## Comparing defect formation energy and density of states near the Fermi level across lithium interstitials

In this section we compare 20 lithium interstitials. With PBEsol in the unnamed plane-wave code, we calculate their defect formation energy and density of states near the Fermi level, which the table lists.

\begin{tabular}{lrrrr}
\hline
crystal & crystal structure & defect & defect formation energy (eV) & DOS within 0.4 eV of the Fermi level (states/eV per atom) \\
\hline
NaMnP & P4/nmm & Li interstitial, cell of 25 atoms & 1.1 & 0.577 \\
FeTe2 & Pnnm & Li interstitial, cell of 25 atoms & 0.3 & 0.530 \\
VO2 & P4\_2/mnm & Li interstitial, cell of 25 atoms & -1.6 & 0.491 \\
Li6ZnAg & R-3m & Li interstitial, cell of 33 atoms & 0.8 & 0.400 \\
Mg4CdTe4Se & R-3m & Li interstitial, cell of 31 atoms & -0.8 & 0.068 \\
SrCu2O3 & Cmmm & Li interstitial, cell of 37 atoms & -1.4 & 0.307 \\
Cr2FeO4 & spinel & Li interstitial, cell of 29 atoms & -0.2 & 0.256 \\
NaLiGa8 & C2/m & Li interstitial, cell of 31 atoms & -0.2 & 0.222 \\
Si5C3 & P3m1 & Li interstitial, cell of 33 atoms & 0.1 & 0.174 \\
Li & fcc & Li interstitial, cell of 37 atoms & 0.7 & 0.472 \\
Si4GeSn5 & R3m & Li interstitial, cell of 31 atoms & -0.1 & 0.243 \\
Fe2O3 & R-3c & Li interstitial, cell of 41 atoms & -1.1 & 0.726 \\
SrCuO2 & Cmcm & Li interstitial, cell of 33 atoms & -0.9 & 0.199 \\
Ti3AlN4 & P3m1 & Li interstitial, cell of 33 atoms & 1.2 & 0.503 \\
Si2GeC & P-4m2 & Li interstitial, cell of 33 atoms & 0.4 & 0.185 \\
ZnCuS2 & P3m1 & Li interstitial, +2\% biaxial strain in the (0001) plane, cell of 37 atoms & -2.2 & 0.453 \\
Si3GeC2 & Cmc2\_1 & Li interstitial, cell of 25 atoms & 1.2 & 0.213 \\
NbSi3C4 & P3m1 & Li interstitial, cell of 33 atoms & 0.7 & 0.331 \\
Ge7Pb & Pmm2 & Li interstitial, cell of 33 atoms & -0.1 & 0.151 \\
Mg6ZnCrO8 & P4/mmm & Li interstitial, cell of 33 atoms & 3.9 & 0.091 \\
\hline
\end{tabular}

The Li interstitial in Fe2O3 has the highest density of states near the Fermi level in the table (0.726 states/eV per atom), and the Li interstitial in Mg4CdTe4Se has the lowest density of states near the Fermi level (0.068 states/eV per atom). In this table, the defect formation energy and the density of states near the Fermi level show no clear relation. The mean density of states near the Fermi level is 0.504 states/eV per atom for the 3 crystals that contain iron, compared with 0.299 states/eV per atom for the rest of the table. The defects are neutral, and their energies are for atoms exchanged with the pure elements.